These are calculated values, not measured ones: density of states near the Fermi level, density and mean nearest-neighbour distance for 11 crystals that contain silicon, computed with PBEsol using the unnamed plane-wave code. Unlike the other columns, the mean atomic mass comes from the formula, not from the calculations.

| crystal | structure | mean atomic mass (u) | DOS within 0.2 eV of the Fermi level (states/eV per atom) | density (g/cm³) | mean nearest-neighbour distance (Å) |
|---|---|---|---|---|---|
| LaGaNi2Si | I4mm | 70.82 | 0.93 | 7.103 | 2.48 |
| Ta3WSi2 | Fmm2 | 130.48 | 0.73 | 14.046 | 2.57 |
| Ni2Si2Ge | I4/mmm | 49.24 | 0.47 | 5.960 | 2.40 |
| Hf2CuAuSi4 | P-4m2 | 91.23 | 0.40 | 9.741 | 2.61 |
| Ir2Si2Ge | I4/mmm | 102.65 | 0.37 | 10.783 | 2.50 |
| PdSi2 | fluorite | 54.20 | 0.30 | 5.675 | 2.49 |
| ZrTi3Si4 | Pm | 43.40 | 0.30 | 4.725 | 2.50 |
| TiTaSi2Ge2 | F222 | 71.71 | 0.28 | 8.030 | 2.57 |
| ZrSi4Ge2C3 | P3m1 | 38.49 | 0.27 | 4.635 | 2.08 |
| AlMo2Si2N5 | R3m | 34.51 | 0.21 | 6.550 | 1.96 |
| TiSiGe2N4 | I-4 | 34.66 | 0.17 | 4.427 | 1.91 |

There is a tendency for the mean atomic mass to be higher where the density is higher. Compare AlMo2Si2N5 with ZrTi3Si4: at 6.550 g/cm³ against 4.725 g/cm³, the density of AlMo2Si2N5 is higher, while its mean atomic mass of 34.51 u is lower than the 43.40 u of ZrTi3Si4. Density is mean atomic mass divided by volume per atom. For ZrTi3Si4 the mean atomic mass is higher than for AlMo2Si2N5, but the volume per atom is 15.251 Å³ against 8.749 Å³, and that is enough to make ZrTi3Si4 the less dense crystal.